## Calculated mean nearest-neighbour distance and minimum direct gap of crystals that contain sulfur

This table holds calculated mean nearest-neighbour distance and minimum direct gap for 14 crystals that contain sulfur. The method was PBEsol, run in GPAW 26.7.0. The column of mean atomic mass is not output of the calculations. It is taken from the formula.

| crystal | structure | mean nearest-neighbour distance (Å) | mean atomic mass (u) | minimum direct gap (eV) |
|---|---|---|---|---|
| Pb4TeS3 | Cm | 2.83 | 131.57 | 0.9 |
| Ge5Te4S | Cm | 2.72 | 90.56 | 0.4 |
| Sb2TeS2 | I4_1md | 2.58 | 87.05 | 1.1 |
| Zn3Te2S | P3m1 | 2.47 | 80.57 | 0.4 |
| SnPbS4 | I-4 | 2.43 | 75.69 | 0.8 |
| MgTiSb2S6 | R3 | 2.48 | 50.81 | 0.8 |
| LiSbS2 | R-3m | 2.69 | 48.21 | 0.9 |
| K3SbS4 | I-43m | 2.65 | 45.91 | 2.2 |
| Sc2GeS4 | I-4m2 | 2.54 | 41.54 | 0.9 |
| AlCuS2 | Pmn2_1 | 2.23 | 38.66 | 0.4 |
| Mg3SeS2 | I4/mmm | 2.58 | 36.00 | 2.8 |
| K2LiVS4 | Fddd | 2.45 | 33.04 | 1.5 |
| Al8C4S3O | R3m | 1.99 | 23.50 | 0.3 |
| Li3PS4 | I-42m | 2.20 | 22.50 | 2.8 |

The mean atomic mass tends to follow the mean nearest-neighbour distance. It is mostly higher where the mean nearest-neighbour distance is larger. Check Mg3SeS2 and SnPbS4 for yourself. Mg3SeS2 has the larger mean nearest-neighbour distance (2.58 Å, against 2.43 Å for SnPbS4), yet its mean atomic mass (36.00 u) is lower than that of SnPbS4 (75.69 u). The mean nearest-neighbour distance is largest for Pb4TeS3 and smallest for Al8C4S3O. The values are 2.83 Å and 1.99 Å.